## Table of band gaps for crystals with the zinc-blende structure

Elk was used with WC to calculate band gaps. The calculations cover 7 crystals with the zinc-blende structure. The table below gives the results. Before these calculations, the structures had been relaxed with r2SCAN. The chemical formula alone gives the mean atomic mass. It is listed for reference, not as a calculated result.

| crystal | band gap (eV) | mean atomic mass (u) |
|---|---|---|
| HgSe | 0.0 | 139.78 |
| HgTe | 0.0 | 164.09 |
| InP | 0.5 | 72.90 |
| CdTe | 0.5 | 120.00 |
| CuI | 1.0 | 95.22 |
| AlAs | 1.3 | 50.95 |
| AlP | 1.5 | 28.98 |

Sorting by mean atomic mass gives a rough picture of the band gap. Crystals with a higher mean atomic mass mostly have a smaller band gap. The tendency does not hold for every pair. For CuI, the mean atomic mass is higher than for InP (95.22 u and 72.90 u), but the band gap is larger (1.0 eV and 0.5 eV).